**On the density and mean nearest-neighbour distance of crystals of space group R3m**

We calculated the density and mean nearest-neighbour distance of 8 crystals of space group R3m with MACE-MPA-0, running MACE, and the values are set out in the table below.

```
crystal,density (g/cm³),mean nearest-neighbour distance (Å)
NiAgAsBr,6.4,2.54
Cu3Ag3Sn2,9.1,2.74
Ge7Sn,5.3,2.49
TiWCN,10.7,2.11
CoNiSi2As2,6.0,2.41
Ga3InAs4,5.1,2.51
Si7Ge,2.7,2.37
Ga2In2As3P,5.0,2.51
```

The highest density in the table was that of TiWCN, 10.7 g/cm³, and the lowest was that of Si7Ge, 2.7 g/cm³. Between the mean nearest-neighbour distance and the density, no clear relation could be made out for these crystals.